Below are 17 crystals that contain tin. Their density, density of states near the Fermi level and mean nearest-neighbour distance were calculated with rev-vdW-DF2. The program was VASP. Unlike the other values, the mean atomic mass is fixed by the formula.

```
crystal,structure,density (g/cm³),mean atomic mass (u),DOS within 0.2 eV of the Fermi level (states/eV per atom),mean nearest-neighbour distance (Å)
PtSn4,Ccce,9.198,133.98,0.34,2.8145
HgGe2SnTe5,P3m1,7.092,122.51,0.58,2.9570
ZrSnTe4,P3m1,6.298,120.06,0.42,2.9383
HfTaSnSe6,P3m1,7.226,105.78,0.29,2.6702
MgGe2SnTe5,P3m1,6.001,102.92,0.63,2.9354
CdSnTeS,Amm2,6.059,97.69,0.20,2.7535
MoSnTe2S2,P3m1,6.313,89.00,0.59,2.8386
GeSn2Se6,C2/m,5.733,87.10,0.18,2.6681
ZnSnSe2,Imma,5.288,85.51,0.27,2.6310
Hf2SnTeS5,P3m1,5.988,84.84,0.15,2.5964
GeSn4C3,R3m,6.372,72.94,0.22,2.2573
SnC,rock salt,7.916,65.36,0.44,2.3934
V2Ge2SnC,P3m1,6.116,62.98,0.75,2.2596
NbSnS4,C2/m,4.354,56.64,0.42,2.5002
Si3Sn2C,P3m1,4.368,55.61,0.14,2.2243
V2GeSnC2,P3m1,5.581,52.87,0.78,2.0998
Si3SnC2,P3m1,4.195,37.83,0.26,2.0351
```

The mean atomic mass and the mean nearest-neighbour distance tend to rise together. There may be exceptions. An exception is HfTaSnSe6. Its mean atomic mass of 105.78 u is higher than the 89.00 u of MoSnTe2S2. Its mean nearest-neighbour distance of 2.6702 Å is smaller than the 2.8386 Å of MoSnTe2S2. GeSn4C3 and NbSnS4 also depart from the tendency: GeSn4C3 has the higher mean atomic mass (72.94 u against 56.64 u), yet its mean nearest-neighbour distance is smaller (2.2573 Å against 2.5002 Å).